Calculated values of change in volume per atom, distance to the site's neighbours and substitution energy for 11 point defects in crystals that contain tantalum follow. Method: rev-vdW-DF2, program: CP2K.

```
crystal	crystal structure	defect	change in volume (%)	mean distance to neighbours (Å)	substitution energy (eV)
TaWSe2S2	P3m1	Cl-doped, cell of 24 atoms	-1.4	2.51	0.9
HfTaTe4	P-3m1	Bi-doped, cell of 24 atoms	3.4	3.04	3.5
TaSnSe4	P-3m1	In-doped, cell of 24 atoms	3.7	2.78	0.8
TaSn2Se4S2	P3m1	Cl-doped, cell of 36 atoms	1.2	2.83	-0.6
TaMo3S8	Pmm2	Br-doped, cell of 24 atoms	1.4	2.63	0.1
TaMoSe4	P-6m2	Bi-doped, cell of 24 atoms	4.3	2.83	4.3
TaMoSe2S2	P3m1	Te-doped, cell of 24 atoms	1.8	2.75	0.6
LaTaO4	Cmc2_1	Hf-doped, cell of 24 atoms	-3.8	2.51	1.2
TaSe2	P6_3/mmc	Sc-doped, cell of 24 atoms	1.5	2.68	-1.0
HfTaC2	R-3m	W-doped, cell of 28 atoms	-0.6	2.23	1.6
TaWMo2Se8	Pmm2	Sb-doped, cell of 24 atoms	0.8	2.79	2.1
```

Of all entries, Bi-doped HfTaTe4 reaches the largest distance to the site's neighbours (3.04 Å), while W-doped HfTaC2 has the smallest (2.23 Å). The change in volume per atom and the distance to the site's neighbours tend to increase together across the table. Te-doped TaMoSe2S2 and Cl-doped TaSn2Se4S2 go against this: Te-doped TaMoSe2S2 has the larger change in volume per atom (1.8 % against 1.2 %), yet its distance to the site's neighbours is smaller, 2.75 Å against 2.83 Å. The defects carry no charge. Each energy assumes atoms are exchanged with the pure elements.